# Films with (101) faces: mean nearest-neighbour distance and surface energy

The table lists the mean nearest-neighbour distance and surface energy of 10 films with (101) faces, calculated with CHGNet 0.3.0 in the chgnet package.

| crystal | crystal structure | film | mean nearest-neighbour distance (Å) | surface energy (J/m²) |
|---|---|---|---|---|
| CrSb2(101) | I4/mcm | 10.8 Å | 2.703 | 0.16 |
| CuO(101) | P4_2/mmc | 5.0 Å | 1.858 | 0.44 |
| BaFe2As2(101) | I4/mmm | 11.3 Å | 2.503 | 0.54 |
| SrCo2As2(101) | I4/mmm | 7.5 Å | 2.479 | 0.66 |
| KFe2As2(101) | I4/mmm | 3.6 Å | 2.622 | 0.66 |
| CaFe2As2(101) | I4/mmm | 7.5 Å | 2.450 | 0.71 |
| CaCo2As2(101) | I4/mmm | 11.0 Å | 2.433 | 0.80 |
| LaCo2Ge2(101) | I4/mmm | 11.4 Å | 2.464 | 0.91 |
| NiPt(101) | P4/mmm | 13.0 Å | 2.613 | 1.24 |
| Hf3Si2(101) | P4/mbm | 6.4 Å | 2.622 | 1.63 |

Within this table, the mean nearest-neighbour distance does not follow the surface energy in any clear way. CrSb2(101) has the largest mean nearest-neighbour distance, 2.703 Å, while CuO(101) has the smallest, 1.858 Å.